We worked through 10 point defects in crystals that contain hafnium in GPAW 26.7.0, computing the change in volume per atom and distance to the site's neighbours of each with PBE+D3(BJ), and the results went into the table below.

\begin{tabular}{lrrrr}
\hline
crystal & crystal structure & defect & change in volume (\%) & mean distance to neighbours (Å) \\
\hline
HfS3 & P2\_1/m & 16.7\% I, +1.5\% biaxial strain in the (001) plane & 2.40 & 2.56 \\
HfSeS & P3m1 & 6.67\% As & -1.08 & 2.67 \\
Hf5Se4S6 & P3m1 & Y-doped, cell of 45 atoms & 0.10 & 2.68 \\
HfPtSe4 & P-3m1 & Sn-doped, cell of 24 atoms & 3.27 & 2.68 \\
Hf2TeSe3 & P-3m1 & 8.33\% Nb & -1.91 & 2.69 \\
HfPtTeSe3 & P3m1 & Zr-doped, cell of 24 atoms & -0.34 & 2.71 \\
ZrHfTiSe6 & P3m1 & Lu-doped, cell of 36 atoms & 0.60 & 2.73 \\
Hf5Se8S2 & P3m1 & 4.17\% Sb & -0.46 & 2.88 \\
Hf2P3I3 & Pm & 8.33\% Se & -2.25 & 2.92 \\
HfTe2 & CdI2 type & Bi-doped, cell of 27 atoms & 3.32 & 3.04 \\
\hline
\end{tabular}

Put side by side, change in volume per atom and distance to the site's neighbours showed no clear relation for these crystals. Looking down the distance to the site's neighbours column, Bi-doped HfTe2 came out on top with 3.04 Å, while HfS3 with 16.7% I was at the other end with 2.56 Å.